We calculated the effective hole masses of 8 crystals of space group C2/m with LDA. The calculations were run in CP2K 2026.2. The results are in the table. The relaxation of the structures was done beforehand, with r2SCAN. The mean atomic mass is fixed by the formula. The calculations do not change it.

\begin{tabular}{lrr}
\hline
crystal & mean atomic mass (u) & hole mass (mₑ) \\
\hline
Y6ScInN8 & 50 & 0.510 \\
ScGa2In3N6 & 51 & 0.593 \\
YAlN2 & 36 & 0.381 \\
Sc2AlIn3N6 & 45 & 0.477 \\
Mg2P2O7 & 20 & 2.121 \\
Zr2Al2O7 & 32 & 1.627 \\
Sc4AlInN6 & 34 & 0.491 \\
Sc3Al2N5 & 26 & 0.423 \\
\hline
\end{tabular}

In the table, the effective hole mass ranges from 0.381 mₑ for YAlN2 to 2.121 mₑ for Mg2P2O7. So Mg2P2O7 has the largest effective hole mass and YAlN2 the smallest effective hole mass. There is no clear trend between effective hole mass and mean atomic mass in this set of crystals. Of the crystals in the table, 5 contain scandium. On average, their effective hole mass is 0.499 mₑ. For the remaining ones it is 1.376 mₑ.